Computed mean nearest-neighbour distance and density of selected crystals that contain oxygen

For 8 crystals that contain oxygen, the mean nearest-neighbour distance and density given here were calculated with PET-OMat-S, using UPET 0.3.1.

| crystal | structure | mean nearest-neighbour distance (Å) | density (g/cm³) |
|---|---|---|---|
| Ga2PbO4 | Cc | 1.926 | 6.148 |
| LiMnO2 | R-3m | 2.088 | 4.110 |
| HfIrRu2O8 | C2/m | 1.988 | 8.570 |
| CrReW2O12 | Imm2 | 1.821 | 5.937 |
| Al2FeBi3O9 | P4/mmm | 2.048 | 8.858 |
| TiCuO2 | R-3m | 1.917 | 5.170 |
| Gd2TiCoO6 | Fm-3m | 2.083 | 7.485 |
| Mg3ZnO4 | Pm-3m | 2.139 | 4.290 |

For this set of crystals, knowing the density gives little indication of the mean nearest-neighbour distance. The largest mean nearest-neighbour distance in the table belongs to Mg3ZnO4 (2.139 Å), the smallest to CrReW2O12 (1.821 Å).